Here are calculated values for 15 point defects in crystals that contain oxygen, covering maximum atomic spin moment and maximum gap near the Fermi level, obtained with PBEsol using CP2K 2026.2. These calculations start from structures that had already been relaxed with r2SCAN.

| crystal | crystal structure | defect | max. spin moment of an atom (μB) | max. gap near the Fermi level (eV) |
|---|---|---|---|---|
| WMoO6 | P4mm | O vacancy (next to 1 W), cell of 31 atoms | 0.0 | 0.31 |
| Ta2O5 | Pmmn | 6.25% Lu | 0.0 | 2.13 |
| AlAgO2 | Pna2_1 | Zn-doped, cell of 32 atoms | 0.1 | 0.52 |
| LuAlO3 | R3c | 12.5% Cd | 0.1 | 4.04 |
| LuScTa2O8 | P2 | Zr-doped, cell of 24 atoms | 0.1 | 4.06 |
| HfO2 | Pca2_1 | H-doped, cell of 24 atoms | 0.3 | 3.18 |
| WO3 | P6/mmm | 11.1% Pt | 0.4 | 0.31 |
| MgV2O6 | C2/m | Mg-on-V antisite, cell of 27 atoms | 0.5 | 1.06 |
| Ta3NbN4O4 | Cm | 25% C | 0.5 | 1.15 |
| ZrHf2TiO8 | P-42m | Hf vacancy, cell of 23 atoms | 0.6 | 2.78 |
| KTaO3 | cubic perovskite | Ta vacancy, cell of 34 atoms | 0.7 | 2.30 |
| LuYTa2O8 | C2 | 12.5% F | 0.7 | 3.44 |
| LaTaO4 | Cmc2_1 | 6.25% P | 0.8 | 1.69 |
| CsSbP2O8 | P-3 | 4.17% N | 0.9 | 2.73 |
| BiFeO3 | R3c | Ga-doped, cell of 40 atoms | 4.0 | 1.02 |

The maximum gap near the Fermi level does not follow the maximum atomic spin moment in any clear way in this set.